For 10 crystals of space group P3, the table gives band gap and mean nearest-neighbour distance. The values come from PBEsol calculations that I run in GPAW 26.7.0. No calculation goes into the mean atomic mass. The formula fixes it. With PBEsol, calculated band gaps are usually below the measured ones. Whether all of these crystals can be made is not something these calculations show, and some exist only on paper.

| crystal | mean atomic mass (u) | band gap (eV) | mean nearest-neighbour distance (Å) |
|---|---|---|---|
| TaNbCN | 75.0 | 0.00 | 2.0996 |
| Hf4TiTa5Si6 | 114.7 | 0.00 | 2.6255 |
| TiSi3O8 | 21.7 | 4.34 | 1.6426 |
| Na2PClO8 | 20.0 | 0.00 | 1.6186 |
| Hf4Ta5NbSi6 | 117.5 | 0.00 | 2.6315 |
| Ba3Si6N4O9 | 35.5 | 4.40 | 1.7933 |
| Cr3Ag2TeSe4S2 | 73.3 | 0.00 | 2.3954 |
| WSi2GeO8 | 36.7 | 0.00 | 1.6672 |
| Hf4Ta5MoSi6 | 117.7 | 0.00 | 2.6227 |
| Zn2Cd2TeSe2S | 84.1 | 0.85 | 2.4729 |

I see a tendency for the mean atomic mass to be higher in crystals whose mean nearest-neighbour distance is larger. Compare Hf4TiTa5Si6 with Hf4Ta5MoSi6. The mean nearest-neighbour distance is 2.6255 Å for Hf4TiTa5Si6 and 2.6227 Å for Hf4Ta5MoSi6. The mean atomic mass is 114.7 u and 117.7 u. So Hf4TiTa5Si6 has the larger mean nearest-neighbour distance and yet the lower mean atomic mass. Hf4Ta5NbSi6 has the largest mean nearest-neighbour distance in the table, 2.6315 Å, and Na2PClO8 the smallest, 1.6186 Å.